**Nickel vacancies: density of states near the Fermi level and maximum shift of a host atom**

We compute the density of states near the Fermi level and maximum shift of a host atom of 11 nickel vacancies with PBEsol, using VASP 6.6.1, and collect the results in the table.

| crystal | crystal structure | defect | DOS within 0.4 eV of the Fermi level (states/eV per atom) | max. shift of a host atom (Å) |
|---|---|---|---|---|
| NiRuGe4 | R-3m | Ni vacancy, cell of 23 atoms | 0.4 | 0.366 |
| NiCuSe2 | P3m1 | Ni vacancy (next to 3 Ni and 3 Se), cell of 35 atoms | 0.6 | 0.227 |
| NiO | rock salt | Ni vacancy, cell of 31 atoms | 0.9 | 0.176 |
| MgNiH2 | P4/mmm | Ni vacancy, +1% biaxial strain in the (001) plane, cell of 31 atoms | 0.2 | 0.158 |
| CoNi3Si8 | Pmmm | Ni vacancy (site 1 of 2), cell of 23 atoms | 0.3 | 0.144 |
| NiP3 | Im-3 | Ni vacancy, cell of 31 atoms | 0.4 | 0.102 |
| Al4Ni | I4/m | Ni vacancy, cell of 29 atoms | 0.4 | 0.089 |
| Al2Ni | I4/mmm | Ni vacancy, cell of 26 atoms | 0.3 | 0.064 |
| Ni3N | P6_322 | Ni vacancy, cell of 23 atoms | 0.7 | 0.058 |
| NiCu | P4/nmm | Ni vacancy, cell of 31 atoms | 0.9 | 0.046 |
| NiCu7 | Fm-3m | Ni vacancy, cell of 31 atoms | 0.4 | 0.017 |

Across the table, the density of states near the Fermi level gives no clear guide to the maximum shift of a host atom. The maximum shift of a host atom reaches its maximum for the Ni vacancy in NiRuGe4 (0.366 Å) and its minimum for the Ni vacancy in NiCu7 (0.017 Å).